Mean nearest-neighbour distance and Young's modulus of crystals that contain antimony

This table covers 8 crystals that contain antimony. For each crystal it gives the mean nearest-neighbour distance and Young's modulus. The values come from calculations with MACE-MPA-0 in MACE 0.3.16.

| crystal | structure | mean nearest-neighbour distance (Å) | Young's modulus (GPa) |
|---|---|---|---|
| Al2In2Sb3N | Cmm2 | 2.31 | 42.66 |
| AlGaIn2Sb4 | P-4m2 | 2.74 | 53.68 |
| Bi2SbAs5Te6 | Pm | 2.84 | 36.93 |
| TlSb2 | P6/mmm | 3.25 | 24.14 |
| Al2GaInSb4 | Pm | 2.70 | 58.92 |
| GaSbO4 | P3_121 | 1.86 | 31.68 |
| AlInSbP | Pmm2 | 2.53 | 68.02 |
| Mn2In3Rh2Sb | Pm | 2.75 | 81.45 |

TlSb2 has the largest mean nearest-neighbour distance, with 3.25 Å. GaSbO4 has the smallest, with 1.86 Å. The Young's modulus does not tell us much about the mean nearest-neighbour distance here.